All the values in the table below come from calculations, not measurements: SG4 in VASP was used to work out the lattice parameter c, formation energy and volume per atom of 7 crystals of space group I-4 that contain selenium.

| crystal | c (Å) | formation energy (eV/atom) | volume per atom (Å³) |
|---|---|---|---|
| TlCu2BSe4 | 10.97 | -0.11 | 20.539 |
| CuAgHgSnSe4 | 11.55 | -0.22 | 25.665 |
| InCu2BSe4 | 10.80 | -0.22 | 20.087 |
| CdCu2GeSe4 | 11.39 | -0.28 | 22.701 |
| ZnCu2GeSe4 | 11.06 | -0.32 | 21.366 |
| Cu2ZnSnSe4 | 11.31 | -0.35 | 22.637 |
| MgCu2GeSe4 | 11.33 | -0.43 | 22.219 |

The volume per atom ranges from 20.087 Å³ for InCu2BSe4 up to 25.665 Å³ for CuAgHgSnSe4. In most cases, a crystal whose lattice parameter c is larger also has a larger volume per atom. Compared with Cu2ZnSnSe4, MgCu2GeSe4 has the larger lattice parameter c (11.33 Å against 11.31 Å), yet its volume per atom of 22.219 Å³ is smaller than the 22.637 Å³ of Cu2ZnSnSe4. These results do not show whether each crystal can be made in practice, and some of them are known only on paper.